**Carbon-doped crystals that contain boron compared by distance to the site's neighbours, substitution energy and change in volume per atom**

We start from 7 carbon-doped crystals that contain boron. For each of them the table gives the distance to the site's neighbours, substitution energy and change in volume per atom, calculated at the PET-OMAD-S level with UPET 0.3.1.

```
crystal   crystal structure                     defect  mean distance to neighbours (Å)  substitution energy (eV)  change in volume (%)
InB2As2P               P3m1  C-doped, cell of 24 atoms                           2.1285                     2.646                −0.028
Ni2B                 I4/mcm  C-doped, cell of 24 atoms                           2.1092                     2.249                −0.185
RuB2                   Pmmn  C-doped, cell of 24 atoms                           1.7615                     1.790                −0.515
ReB2               P6_3/mmc  C-doped, cell of 24 atoms                           1.7769                     1.510                −0.637
ScRh3B                Pm-3m  C-doped, cell of 35 atoms                           2.0050                     0.897                −0.259
LaRu3B2              P6/mmm  C-doped, cell of 36 atoms                           2.1461                     0.881                −0.362
B4PN3                  Pmm2  C-doped, cell of 32 atoms                           1.6276                    −1.807                −4.033
```

In most cases, the crystal with the larger change in volume per atom also has the larger distance to the site's neighbours. Compare C-doped Ni2B with C-doped LaRu3B2. Although C-doped Ni2B has the larger change in volume per atom of the two (−0.185 % against −0.362 %), its distance to the site's neighbours of 2.1092 Å is smaller than the 2.1461 Å of C-doped LaRu3B2. No crystal in the table exceeds C-doped LaRu3B2 in distance to the site's neighbours (2.1461 Å), and none falls below C-doped B4PN3 (1.6276 Å).

The defect energies are for neutral defects, with atoms exchanged with the pure elements.